# A table of minimum optical phonon frequency, volume per atom and maximum zone-centre phonon frequency without LO shift for crystals of space group R3m

Here we look at 12 crystals of space group R3m. Their minimum optical phonon frequency, volume per atom and maximum zone-centre phonon frequency without LO shift, given in the table, come from calculations with PET-MAD-S 1.6 carried out in UPET 0.3.1.

```
crystal     min. optical phonon at Γ (cm⁻¹)  volume per atom (Å³)  max. phonon at Γ, no LO shift (cm⁻¹)
Ga2SbP                                   61                  24.4                                344.37
Ga3InSb2P2                               43                  25.9                                349.42
SiGe3Sn                                  36                  24.6                                387.97
GaSbAsP                                  48                  28.2                                391.73
LaCuPCl                                  41                  31.8                                409.19
Mg2AsF                                 −155                  18.4                                416.17
Al7Sb2As4P                               35                  24.3                                432.55
Mg2AuN                                   86                  14.3                                515.39
RuWC                                    153                  11.6                                559.73
ZrTa4W3C8                                51                  11.0                                670.87
Al7P3N4                                  63                  14.1                                800.19
LiCuHBr                                 114                  16.7                               1757.20
```

The volume per atom ranges from 11.0 Å³ for ZrTa4W3C8 up to 31.8 Å³ for LaCuPCl. There is a general tendency for the maximum zone-centre phonon frequency without LO shift to be lower in crystals whose volume per atom is larger, even if not every pair follows it. One exception is LaCuPCl compared with Ga2SbP. Its volume per atom of 31.8 Å³ exceeds the 24.4 Å³ of Ga2SbP, while its maximum zone-centre phonon frequency without LO shift of 409.19 cm⁻¹ is higher than the 344.37 cm⁻¹ of Ga2SbP. Averaging the volume per atom over the 6 crystals that contain phosphorus gives 24.8 Å³, compared with 16.1 Å³ for the rest. In the table of phonon frequencies, a negative entry should not be read as a frequency below zero. It is the usual way of writing an imaginary frequency, and an imaginary frequency tells us that the structure is not stable in this form.